## Band gap and layer spacing for a set of sheets that contain selenium

This table holds calculated band gap and layer spacing for 9 sheets that contain selenium. The method is r2SCAN+D4, the program VASP 6.6.1.

| crystal | band gap (eV) | layer spacing (Å) |
|---|---|---|
| GaSe | 1.98 | 7.95 |
| Bi2Sb2Te3Se3 | 0.60 | 10.11 |
| Sb2Se3 | 0.51 | 9.73 |
| AlSe | 1.78 | 5.71 |
| InSe | 1.49 | 8.51 |
| Bi3Se4 | 0.00 | 12.75 |
| Sb2TeSe2 | 0.77 | 9.91 |
| InSbSe3 | 0.58 | 9.59 |
| Sb2TeSeS | 0.37 | 9.83 |

The band gap mostly falls as the layer spacing rises: a larger layer spacing tends to mean a smaller band gap. Against this tendency, Bi2Sb2Te3Se3 has a larger layer spacing than Sb2Se3 (10.11 Å against 9.73 Å) and yet a larger band gap (0.60 eV against 0.51 eV).